## Elastic constant C33 and volume per atom for crystals of space group P4/mmm

The values in the table are not measured but calculated: elastic constant C33 and volume per atom for 9 crystals of space group P4/mmm, obtained with SevenNet-l3i5 in SevenNet 0.13.0.

| crystal | C33 (GPa) | volume per atom (Å³) |
|---|---|---|
| Mg4GeSn | 63.17 | 24.22 |
| Mg2TeS | 101.29 | 22.30 |
| Mg3Ag2P2Se | 103.74 | 18.56 |
| NbAl5CuW | 210.68 | 15.11 |
| TiAl5CoMo | 176.14 | 14.76 |
| Ga2FeAu | 139.08 | 14.38 |
| CaHf2SnO6 | 330.51 | 14.01 |
| BaCaFe2O6 | 181.87 | 12.20 |
| Fe6CoPt | 275.72 | 12.11 |

Looking down the volume per atom column, the largest value belongs to Mg4GeSn (24.22 Å³) and the smallest to Fe6CoPt (12.11 Å³). On the whole, the elastic constant C33 decreases as the volume per atom increases.

Check NbAl5CuW and Ga2FeAu for yourself. NbAl5CuW has the larger volume per atom (15.11 Å³, against 14.38 Å³ for Ga2FeAu), yet its elastic constant C33 (210.68 GPa) is higher than that of Ga2FeAu (139.08 GPa). Averaged over the 3 crystals that contain magnesium, the volume per atom is 21.69 Å³, against 13.76 Å³ for the remaining crystals.